### Crystals of space group I4/mmm that contain nitrogen: calculated Young's modulus and elastic constant C13

This table records the calculated Young's modulus and elastic constant C13 for 15 crystals of space group I4/mmm that contain nitrogen. All calculations were done with MACE-MPA-0 in MACE.

| crystal | Young's modulus (GPa) | C13 (GPa) |
|---|---|---|
| Zr3HfN4 | 326 | 140 |
| TiNb2N3 | 296 | 163 |
| Sc2AlN3 | 344 | 144 |
| Sc2Ga2As3N | 113 | 51 |
| Ti3Mo2N5 | 261 | 170 |
| Ti2NbN3 | 346 | 115 |
| Sc2Al2As3N | 125 | 45 |
| HfNb4N5 | 277 | 197 |
| Ti3Nb2N5 | 329 | 120 |
| TaNb4N5 | 219 | 200 |
| ZrHf2CN2 | 414 | 154 |
| Zr2HfN3 | 329 | 144 |
| Nb4VN5 | 240 | 165 |
| Sc2InN3 | 295 | 108 |
| Ti5C2N3 | 465 | 109 |

Comparing the Young's modulus with the elastic constant C13 gave no clear pattern for the crystals in the table. The results did not tell us which of these crystals can actually be made, and some of them have so far existed only on paper.